## Calculated minimum direct gaps of crystals of space group Imm2 that contain nitrogen

Below are 6 crystals of space group Imm2 that contain nitrogen with their minimum direct gaps. We computed them with LDA, using GPAW. Before the calculations, the structures were relaxed with PBE. The mean atomic mass is not a calculated result. It follows from the formula.

```
crystal   mean atomic mass (u)  minimum direct gap (eV)
ScAlGaN3                  30.6                     1.96
Si3Ge3N8                  29.6                     1.90
Zr3Si3N8                  33.6                     1.23
Zr3Sn3N8                  53.0                     0.84
Zr3Hf3N8                  65.8                     0.79
Al5P4N                    27.3                     0.52
```

Sorted by minimum direct gap, the crystals show no clear pattern in mean atomic mass. Across the table, the minimum direct gap ranges from 0.52 eV for Al5P4N to 1.96 eV for ScAlGaN3.